# Computed Poisson's ratio, basal-plane thermal expansion coefficient at 300 K and estimated Vickers hardness for crystals of space group P3m1 that contain phosphorus

The entries in the table are the Poisson's ratio, basal-plane thermal expansion coefficient at 300 K and estimated Vickers hardness of 14 crystals of space group P3m1 that contain phosphorus, computed with PET-OMAD-S in UPET.

| crystal | Poisson's ratio | basal-plane thermal expansion coefficient at 300 K (×10⁻⁶/K) | estimated Vickers hardness (GPa) |
|---|---|---|---|
| AlGa2P3 | 0.2668 | 3.55 | 6.65 |
| In2AsP | 0.3011 | 4.55 | 4.08 |
| AlGaBP3 | 0.2653 | 4.02 | 8.17 |
| AlGa3P4 | 0.2658 | 5.70 | 6.56 |
| AlIn3P4 | 0.2998 | 7.14 | 4.82 |
| InBP2 | 0.2841 | 4.72 | 6.79 |
| Al2BP3 | 0.2740 | 3.34 | 7.80 |
| GaBPN | 0.2209 | 4.06 | 16.54 |
| GaInP2 | 0.2865 | 5.71 | 5.22 |
| Ga3SbP2 | 0.2715 | 5.63 | 5.37 |
| Al2InAsP2 | 0.2960 | 4.03 | 5.10 |
| Al2GaSb2P | 0.2803 | 4.12 | 4.49 |
| GaAlP2 | 0.2731 | 5.32 | 6.42 |
| AlGa2SbP2 | 0.2752 | 6.13 | 5.42 |

On the whole, the estimated Vickers hardness is lower where the Poisson's ratio is higher. InBP2 and Ga3SbP2 show that the rule can fail. The Poisson's ratio is higher for InBP2 (0.2841) than for Ga3SbP2 (0.2715), whereas the estimated Vickers hardness is higher for InBP2 (6.79 GPa) than for Ga3SbP2 (5.37 GPa).